For 10 films with (11-20) faces, we calculated electron affinity and minimum direct gap with PBE+D3, using VASP. The results are given in the following table. The geometries were taken from an earlier relaxation with PBE.

```json
[
  {"crystal": "Al2BiAs(11-20)", "crystal structure": "P3m1", "film": "12.8 Å", "electron affinity (eV)": 3.77, "minimum direct gap (eV)": 0.7},
  {"crystal": "CaGaGeH(11-20)", "crystal structure": "P3m1", "film": "10.4 Å", "electron affinity (eV)": 3.63, "minimum direct gap (eV)": 0.7},
  {"crystal": "GaInSbAs(11-20)", "crystal structure": "P3m1", "film": "6.6 Å", "electron affinity (eV)": 4.45, "minimum direct gap (eV)": 0.9},
  {"crystal": "MgGeN2(11-20)", "crystal structure": "P3m1", "film": "6.5 Å", "electron affinity (eV)": 4.08, "minimum direct gap (eV)": 1.0},
  {"crystal": "AlGa2As3(11-20)", "crystal structure": "P3m1", "film": "10.2 Å", "electron affinity (eV)": 4.22, "minimum direct gap (eV)": 1.1},
  {"crystal": "Al2AsP(11-20)", "crystal structure": "R3m", "film": "9.9 Å", "electron affinity (eV)": 4.57, "minimum direct gap (eV)": 1.3},
  {"crystal": "Al3As2P(11-20)", "crystal structure": "P3m1", "film": "8.0 Å", "electron affinity (eV)": 4.25, "minimum direct gap (eV)": 1.4},
  {"crystal": "Ga2O3(11-20)", "crystal structure": "R-3", "film": "5.1 Å", "electron affinity (eV)": 5.08, "minimum direct gap (eV)": 2.2},
  {"crystal": "MgCdSe2(11-20)", "crystal structure": "P3m1", "film": "4.3 Å", "electron affinity (eV)": 3.59, "minimum direct gap (eV)": 2.6},
  {"crystal": "LaAgO2(11-20)", "crystal structure": "R-3m", "film": "7.7 Å", "electron affinity (eV)": 1.84, "minimum direct gap (eV)": 2.7}
]
```

At the upper end of the electron affinity column stands Ga2O3(11-20) with 5.08 eV. At the lower end stands LaAgO2(11-20) with 1.84 eV. For these crystals, knowing the minimum direct gap says little about the electron affinity.